Using CP2K 2026.2 at the LDA level, we have calculated the ionisation energy and mean nearest-neighbour distance of 15 films that contain oxygen, and the table below sets them side by side.

```
crystal	crystal structure	film	ionisation energy (eV)	mean nearest-neighbour distance (Å)
GeO2(001)	rutile	5.8 Å	8.3	1.7716
SnSiO4(100)	Pmn2_1	5.9 Å	8.0	1.7468
TiSiO4(100)	Cmmm	15.6 Å	7.8	1.7790
CaSO4(100)	Cmcm	7.0 Å	7.8	1.6210
HgSO4(100)	Pmn2_1	6.6 Å	7.7	1.6084
CaMoO4(001)	I4_1/a	8.5 Å	7.7	1.8708
Ti2SO3(101)	–	10 Å, S at the surface	7.3	1.8870
Al2O3(0001)	–	13 Å, Al at the surface	7.0	1.8082
SnO2(001)	Fd-3m	9.0 Å	6.7	2.0504
BSbO4(100)	I-4	12.0 Å	6.7	1.5249
Ga2O3(0001)	R-3c	4.5 Å	6.5	1.8203
La2O3(0001)	P-3m1	6.0 Å	5.9	2.3990
CaSnO3(10-11)	R-3	13.6 Å	5.2	2.0508
Y2O3(11-20)	P-3m1	7.3 Å	4.7	2.1400
KScO2(11-20)	R-3m	8.0 Å	4.0	2.1701
```

Of the crystals in the table, GeO2(001) has the highest ionisation energy, 8.3 eV, and KScO2(11-20) the lowest, 4.0 eV. In most cases, a crystal with a larger mean nearest-neighbour distance has a lower ionisation energy, though this should be read as a tendency rather than a strict rule. The tendency does not hold for TiSiO4(100) and BSbO4(100). With a larger mean nearest-neighbour distance (1.7790 Å against 1.5249 Å), TiSiO4(100) still has a higher ionisation energy (7.8 eV against 6.7 eV).